**On the volume per atom and density of crystals that contain germanium**

The following table gathers calculated volume per atom and density for 11 crystals that contain germanium. The calculations were performed in VASP 6.6.1 at the PBE level. It should be borne in mind that the mean atomic mass follows from the formula rather than from the calculations.

```
crystal                    volume per atom (Å³)  density (g/cm³)  mean atomic mass (u)
GeSn3Te4 (Pm)                             32.27              6.0                117.39
Mg2Ge3 (I4_132)                           28.76              3.1                 53.30
Si3Ge (Cu3Au type)                        16.04              4.1                 39.22
GeSn5 (P-3m1)                             26.73              6.9                111.03
PtGe (P2_12_12_1)                         16.87             13.2                133.86
SrGeO3 (cubic perovskite)                 11.50              6.0                 41.65
Si6Ge (Cmm2)                              18.30              3.1                 34.45
TiPd2Ge4 (P-62m)                          32.12              4.1                 78.75
GeSnTe3 (R-3m)                            33.48              5.7                114.83
Ge7I (P-43m)                              28.49              4.6                 79.41
Ge2Sb (F-43m)                             25.39              5.8                 89.01
```

Taken as a whole, the table shows the mean atomic mass increasing with the density, albeit not in every case. Compare SrGeO3 with Ge7I. With 6.0 g/cm³ against 4.6 g/cm³, SrGeO3 has a higher density, yet its mean atomic mass of 41.65 u is lower than the 79.41 u of Ge7I. Although its atoms are heavier, Ge7I is less dense than SrGeO3. This follows entirely from the volume per atom, which is 28.49 Å³ for Ge7I but only 11.50 Å³ for SrGeO3. It is usual for PBE to give slightly too large a volume, and therefore slightly too low a density.